# How germanium vacancies in crystals that contain germanium compare: outward shift of the neighbours, defect formation energy and maximum shift of a host atom

Here are 15 germanium vacancies in crystals that contain germanium with their outward shift of the neighbours, defect formation energy and maximum shift of a host atom. None of these numbers were measured. They come from PET-MAD-S 1.6 calculations run in UPET.

```json
[
  {"crystal": "Si7Ge", "crystal structure": "Cm", "defect": "Ge vacancy, cell of 31 atoms", "mean outward shift of neighbours (Å)": 0.4, "defect formation energy (eV)": 3.5, "max. shift of a host atom (Å)": 0.665},
  {"crystal": "GeSe2", "crystal structure": "–", "defect": "Ge vacancy, sheet, cell of 35 atoms", "mean outward shift of neighbours (Å)": 0.2, "defect formation energy (eV)": 2.1, "max. shift of a host atom (Å)": 1.057},
  {"crystal": "Ge3C", "crystal structure": "P6_3mc", "defect": "Ge vacancy (next to 3 C), cell of 31 atoms", "mean outward shift of neighbours (Å)": 0.0, "defect formation energy (eV)": 0.7, "max. shift of a host atom (Å)": 2.123},
  {"crystal": "Nb3Ge", "crystal structure": "Pm-3n", "defect": "Ge vacancy, cell of 31 atoms", "mean outward shift of neighbours (Å)": 0.0, "defect formation energy (eV)": 2.9, "max. shift of a host atom (Å)": 0.016},
  {"crystal": "Ti6SiGe2", "crystal structure": "P-62m", "defect": "Ge vacancy, cell of 53 atoms", "mean outward shift of neighbours (Å)": -0.1, "defect formation energy (eV)": 3.8, "max. shift of a host atom (Å)": 0.265},
  {"crystal": "Si2Ge", "crystal structure": "Pm", "defect": "Ge vacancy (site 2 of 4), cell of 23 atoms", "mean outward shift of neighbours (Å)": -0.1, "defect formation energy (eV)": 3.9, "max. shift of a host atom (Å)": 0.217},
  {"crystal": "Si13Ge3", "crystal structure": "Cm", "defect": "Ge vacancy (next to 3 Ge and 1 Si), cell of 31 atoms", "mean outward shift of neighbours (Å)": -0.2, "defect formation energy (eV)": 3.1, "max. shift of a host atom (Å)": 0.323},
  {"crystal": "Si3Ge5", "crystal structure": "Cm", "defect": "Ge vacancy (site 1 of 5), cell of 31 atoms", "mean outward shift of neighbours (Å)": -0.2, "defect formation energy (eV)": 3.1, "max. shift of a host atom (Å)": 0.330},
  {"crystal": "Si5Ge3", "crystal structure": "R3m", "defect": "Ge vacancy (site 3 of 3), cell of 31 atoms", "mean outward shift of neighbours (Å)": -0.2, "defect formation energy (eV)": 3.9, "max. shift of a host atom (Å)": 0.245},
  {"crystal": "Ge7Sn", "crystal structure": "P3m1", "defect": "Ge vacancy (site 5 of 7), cell of 31 atoms", "mean outward shift of neighbours (Å)": -0.3, "defect formation energy (eV)": 2.6, "max. shift of a host atom (Å)": 0.403},
  {"crystal": "SiGe", "crystal structure": "wurtzite", "defect": "Ge vacancy, cell of 35 atoms", "mean outward shift of neighbours (Å)": -0.3, "defect formation energy (eV)": 3.9, "max. shift of a host atom (Å)": 0.331},
  {"crystal": "SiGe5", "crystal structure": "Imm2", "defect": "Ge vacancy (next to 2 Ge and 2 Si), cell of 29 atoms", "mean outward shift of neighbours (Å)": -0.3, "defect formation energy (eV)": 3.1, "max. shift of a host atom (Å)": 0.402},
  {"crystal": "Si4Ge2SnC3", "crystal structure": "P3m1", "defect": "Ge vacancy (4-fold site), cell of 29 atoms", "mean outward shift of neighbours (Å)": -0.3, "defect formation energy (eV)": 0.6, "max. shift of a host atom (Å)": 0.442},
  {"crystal": "Ge", "crystal structure": "Ia-3", "defect": "Ge vacancy, cell of 31 atoms", "mean outward shift of neighbours (Å)": -0.4, "defect formation energy (eV)": 1.5, "max. shift of a host atom (Å)": 1.183},
  {"crystal": "Ge5Sn3", "crystal structure": "R3m", "defect": "Ge vacancy (site 4 of 5), cell of 31 atoms", "mean outward shift of neighbours (Å)": -0.5, "defect formation energy (eV)": 2.2, "max. shift of a host atom (Å)": 1.892}
]
```

Sort the crystals by maximum shift of a host atom, and the defect formation energy mostly falls as you go. The Ge vacancy in SiGe and the Ge vacancy in Nb3Ge go against the trend. The maximum shift of a host atom is 0.331 Å for the Ge vacancy in SiGe and 0.016 Å for the Ge vacancy in Nb3Ge. But the defect formation energy is 3.9 eV for the Ge vacancy in SiGe and 2.9 eV for the Ge vacancy in Nb3Ge, so it is higher for the Ge vacancy in SiGe. Split the table in two. The 9 crystals that contain silicon average 0.358 Å in maximum shift of a host atom, the rest 1.112 Å. At the top for maximum shift of a host atom stands the Ge vacancy in Ge3C, with 2.123 Å. At the bottom stands the Ge vacancy in Nb3Ge, with 0.016 Å.